With r2SCAN+D3(BJ)-ATM in the unnamed plane-wave code, the band gap, density, lattice parameter b and mean nearest-neighbour distance were calculated for 8 crystals of space group P2_1, and the table collects the results.

| crystal | band gap (eV) | density (g/cm³) | b (Å) | mean nearest-neighbour distance (Å) |
|---|---|---|---|---|
| YTaO4 | 3.61 | 7.8 | 5.1799 | 2.034 |
| YNbO4 | 3.09 | 5.7 | 5.1873 | 2.015 |
| TiSiN2O | 2.89 | 2.9 | 5.0012 | 1.707 |
| SiGeN2O | 4.51 | 3.8 | 4.9680 | 1.690 |
| TeH6C8 | 2.21 | 2.1 | 6.4286 | 1.224 |
| H6SeC8 | 2.63 | 1.8 | 6.1637 | 1.210 |
| H6C8S | 2.88 | 1.4 | 6.0214 | 1.200 |
| H6C8O | 2.97 | 1.4 | 5.9275 | 1.173 |

The density and the mean nearest-neighbour distance tend to increase together across the table. The tendency does not hold for SiGeN2O and TiSiN2O: the density of SiGeN2O is higher (3.8 g/cm³ against 2.9 g/cm³), but its mean nearest-neighbour distance, 1.690 Å, is smaller than that of TiSiN2O, 1.707 Å. The mean nearest-neighbour distance ranges from 1.173 Å for H6C8O to 2.034 Å for YTaO4.